### Calculated distance to the site's neighbours, substitution energy and change in volume per atom of cadmium-doped crystals that contain nitrogen

The table gives the distance to the site's neighbours, substitution energy and change in volume per atom of 16 cadmium-doped crystals that contain nitrogen, all of which I computed at the MACE-MPA-0 level using MACE 0.3.16.

| crystal | crystal structure | defect | mean distance to neighbours (Å) | substitution energy (eV) | change in volume (%) |
|---|---|---|---|---|---|
| In2AsN | R3m | Cd-doped, cell of 28 atoms | 2.4355 | 0.309 | 0.1 |
| MgTiIn2N4 | P-6m2 | Cd-doped, cell of 32 atoms | 2.2592 | 1.078 | 0.5 |
| Y2InN3 | I4/mmm | Cd-doped, cell of 30 atoms | 2.5457 | 0.653 | 0.6 |
| Sc3In2N5 | C2/m | Cd-doped, cell of 30 atoms | 2.3941 | 0.767 | 0.6 |
| Sc3InN4 | P4/mmm | Cd-doped, cell of 32 atoms | 2.3695 | 0.952 | 0.8 |
| GaN | wurtzite | Cd-doped, cell of 36 atoms | 2.1939 | 2.531 | 2.2 |
| GaAl3N4 | Pm | Cd-doped, cell of 32 atoms | 2.2000 | 4.617 | 2.4 |
| Sc2AlIn2N5 | R3m | Cd-doped, cell of 40 atoms | 2.3385 | 3.649 | 2.4 |
| ScAlN2 | P-3m1 | Cd-doped, cell of 48 atoms | 2.2856 | 5.139 | 2.9 |
| AlGa2N3 | Immm | Cd-doped, cell of 30 atoms | 2.2968 | 1.965 | 3.2 |
| Sc2GaN3 | P-3m1 | Cd-doped, cell of 24 atoms | 2.3162 | 2.319 | 3.5 |
| AlGaB2N4 | P3m1 | Cd-doped, cell of 32 atoms | 2.0879 | 3.801 | 3.5 |
| Sc2AlInN4 | Pmm2 | Cd-doped, cell of 32 atoms | 2.4051 | 3.001 | 3.6 |
| AlB2N3 | I-4m2 | Cd-doped, cell of 30 atoms | 2.0610 | 5.713 | 3.6 |
| Sc2AlN3 | P-3m1 | Cd-doped, cell of 24 atoms | 2.2997 | 4.911 | 4.7 |
| BN | zinc blende | Cd-doped, cell of 54 atoms | 1.9531 | 11.272 | 4.8 |

In general, the substitution energy is higher where the change in volume per atom is larger, although the trend is not strict. An exception: Cd-doped Sc2AlInN4 has a larger change in volume per atom than Cd-doped ScAlN2 (3.6 % against 2.9 %), yet its substitution energy of 3.001 eV is lower than the 5.139 eV of Cd-doped ScAlN2. Cd-doped Sc2GaN3 and Cd-doped GaAl3N4 form a further counterexample. Here Cd-doped Sc2GaN3 has the larger change in volume per atom, 3.5 % compared with 2.4 % for Cd-doped GaAl3N4, whereas its substitution energy, 2.319 eV, is lower than the 4.617 eV found for Cd-doped GaAl3N4. Here the defects carry no charge, and atoms removed or added are exchanged with the pure elements.